Minimum direct gap and density of crystals of three elements

For 9 crystals of three elements, the table gives the minimum direct gap and density that PW91 calculations in Quantum ESPRESSO yield.

```
crystal                    minimum direct gap (eV)  density (g/cm³)
Zn2TeS (P3m1)                                 0.20             4.89
GaInN2 (P3m1)                                 0.23             6.39
MgSnAs2 (I-42d)                               0.37             4.27
LiBeSb (P6_3mc)                               1.33             4.48
PbZrO3 (P4mm)                                 2.68             7.70
CsLuS2 (P6_3/mmc)                             2.93             5.55
Mg2GeO4 (spinel)                              3.10             4.24
NaTaO3 (cubic perovskite)                     3.11             6.70
Mg2SiO4 (spinel)                              4.84             3.46
```

The minimum direct gap ranges from 0.20 eV for Zn2TeS to 4.84 eV for Mg2SiO4. Knowing the minimum direct gap of a crystal in this table tells us little about its density.

With 3.10 eV and 3.11 eV, Mg2GeO4 and NaTaO3 almost match in minimum direct gap, yet they reach a density of 4.24 g/cm³ and 6.70 g/cm³. Splitting the table, we find a mean minimum direct gap of 3.43 eV for the 4 crystals that contain oxygen and of 1.01 eV for all others.